Computed values for sheets that contain fluorine: layer spacing and energy above the bulk

This table lists the layer spacing and energy above the bulk of 10 sheets that contain fluorine. All values were calculated with rev-vdW-DF2 in Quantum ESPRESSO.

| crystal | form | layer spacing (Å) | energy above the bulk (J/m²) |
|---|---|---|---|
| ZrSnF6 | 2 layers | 5.255 | 0.47 |
| WO2F2 | 3 layers | 4.381 | 0.29 |
| BaSnF4 | 2 layers | 10.849 | 0.23 |
| AgF2 | 2 layers | 2.954 | 0.54 |
| SnH4N2F2 | 2 layers | 4.910 | 0.48 |
| PbBrF | 2 layers | 7.879 | 0.37 |
| TlGeF3 | 2 layers | 7.003 | 0.25 |
| TlF | 2 layers | 6.204 | 0.23 |
| SrBiS2F | 2 layers | 13.988 | 0.56 |
| BaSn2PbF8 | 2 layers | 6.941 | 0.35 |

Look at the energy above the bulk and layer spacing columns side by side. No clear trend appears in this set.